Table of effective electron masses for crystals of space group Pnma

We calculated the effective electron masses of 9 crystals of space group Pnma with LDA, using GPAW. The results are listed below. Structure relaxation was done separately, with rev-vdW-DF2, before these runs. Unlike the other columns, the mean atomic mass is fixed by the formula alone.

```
crystal  electron mass (mₑ)  mean atomic mass (u)
SnCl2                  0.80                 63.20
P2S3                   0.33                 31.63
BeGeF4                 1.01                 26.27
GeS                    0.25                 52.34
GeSe                   0.22                 75.80
SnSe                   0.14                 98.84
GeF2                   0.99                 36.88
BePbF4                 0.75                 48.70
MgGeO2                 0.58                 32.23
```

The effective electron mass is largest for BeGeF4, at 1.01 mₑ, and smallest for SnSe, at 0.14 mₑ. The effective electron mass and the mean atomic mass tend to move in opposite directions: a larger effective electron mass usually comes with a lower mean atomic mass. SnCl2 and P2S3 run counter to this tendency. The effective electron mass of SnCl2 (0.80 mₑ) exceeds that of P2S3 (0.33 mₑ), whereas the mean atomic mass of SnCl2 (63.20 u) is higher than that of P2S3 (31.63 u).